Defect formation energy, outward shift of the neighbours and maximum shift of a host atom across point defects in crystals that contain phosphorus

For 7 point defects in crystals that contain phosphorus, the defect formation energy, outward shift of the neighbours and maximum shift of a host atom below were calculated with PET-OMat-S in UPET 0.3.1.

| crystal | crystal structure | defect | defect formation energy (eV) | mean outward shift of neighbours (Å) | max. shift of a host atom (Å) |
|---|---|---|---|---|---|
| In5Sb2As2P | Cm | Sb-on-As antisite (site 2 of 2), cell of 30 atoms | 0.311 | 0.136 | 0.158 |
| TiCu4As2P2 | P4/mmm | As-on-Ti antisite, cell of 36 atoms | 3.356 | 0.064 | 0.089 |
| Al4Sb3P | P-42m | P-on-Al antisite, −1% biaxial strain in the (001) plane, cell of 32 atoms | 1.704 | 0.061 | 0.217 |
| AlGa3AsP3 | R3m | Ga vacancy (site 3 of 3), cell of 31 atoms | 4.066 | −0.066 | 0.172 |
| Al3In2P5 | Imm2 | Al vacancy (site 1 of 2), cell of 29 atoms | 5.040 | −0.088 | 0.266 |
| WP2 | Cmc2_1 | P vacancy (4-fold site), cell of 35 atoms | 2.449 | −0.246 | 0.263 |
| Ga3Sb2P | P3m1 | P vacancy, cell of 23 atoms | 2.200 | −0.579 | 2.307 |

The largest outward shift of the neighbours belongs to the Sb-on-As antisite in In5Sb2As2P, the smallest to the P vacancy in Ga3Sb2P. The maximum shift of a host atom tends to be smaller where the outward shift of the neighbours is larger.

The Sb-on-As antisite in In5Sb2As2P runs against this: its outward shift of the neighbours is larger than that of the As-on-Ti antisite in TiCu4As2P2 (0.136 Å against 0.064 Å), but its maximum shift of a host atom is larger (0.158 Å against 0.089 Å). The outward shift of the neighbours averages 0.045 Å over the 3 crystals that contain arsenic and −0.213 Å over all others. The pure elements serve as the reservoir for exchanged atoms, and every defect is neutral.